For 6 crystals that contain selenium, the table gives minimum direct gaps. The values come from MS2 calculations run in VASP. The structures used here had earlier been relaxed with r2SCAN. Only the mean atomic mass is not calculated. It is fixed by the formula.

<table>
<tr><th>crystal</th><th>structure</th><th>minimum direct gap (eV)</th><th>mean atomic mass (u)</th></tr>
<tr><td>CaSe</td><td>rock salt</td><td>3.451</td><td>59.52</td></tr>
<tr><td>ZnAlGaSe4</td><td>I-4</td><td>2.488</td><td>68.28</td></tr>
<tr><td>Cd3Te2Se</td><td>Imm2</td><td>0.807</td><td>111.90</td></tr>
<tr><td>Pb5Te2Se3</td><td>R-3m</td><td>0.622</td><td>152.81</td></tr>
<tr><td>Pb3TeSe2</td><td>P-3m1</td><td>0.601</td><td>151.19</td></tr>
<tr><td>Pb2SeS</td><td>P4/mmm</td><td>0.378</td><td>131.36</td></tr>
</table>

On the whole, mean atomic mass runs against minimum direct gap: where the minimum direct gap is larger, the mean atomic mass tends to be lower. Pb5Te2Se3 and Pb2SeS go against this: Pb5Te2Se3 has the larger minimum direct gap of the two (0.622 eV against 0.378 eV), yet its mean atomic mass is higher, 152.81 u against 131.36 u. Split by whether they contain lead, the crystals differ in mean minimum direct gap: 0.534 eV for those 3, 2.249 eV for the others.